**Computed band gap and volume per atom for crystals of two elements**

Calculated band gap and volume per atom for 11 crystals of two elements follow. Method: PBEsol+D3, program: SIESTA. The mean atomic mass column comes from the chemical formula, not from the calculations.

| crystal | band gap (eV) | mean atomic mass (u) | volume per atom (Å³) |
|---|---|---|---|
| Au2S (Pn-3m) | 1.952 | 142.00 | 23.466 |
| RbI (CsCl type) | 3.485 | 106.18 | 41.326 |
| InSe (Pnnm) | 0.165 | 96.90 | 25.243 |
| CdSe (wurtzite) | 0.784 | 95.69 | 27.571 |
| CsO (P-62m) | 1.892 | 74.45 | 23.587 |
| InS (Pnnm) | 0.485 | 73.44 | 22.457 |
| MgSe (rock salt) | 1.893 | 51.64 | 20.243 |
| SrF2 (fluorite) | 6.893 | 41.87 | 15.924 |
| SiS2 (Ibam) | 2.298 | 30.74 | 22.974 |
| AlP (wurtzite) | 1.832 | 28.98 | 20.469 |
| NaO (P-62m) | 1.808 | 19.49 | 12.030 |

Of all entries, RbI shows the largest volume per atom (41.326 Å³) and NaO the smallest (12.030 Å³). Mean atomic mass and volume per atom tend to rise together: where mean atomic mass is higher, volume per atom is usually larger. An exception: Au2S has a higher mean atomic mass than CdSe (142.00 u, 95.69 u), while its volume per atom of 23.466 Å³ is smaller than the 27.571 Å³ of CdSe. The same break in the trend shows for MgSe and SiS2. The mean atomic mass of MgSe is higher, 51.64 u against 30.74 u, while its volume per atom (20.243 Å³) is smaller than that of SiS2 (22.974 Å³).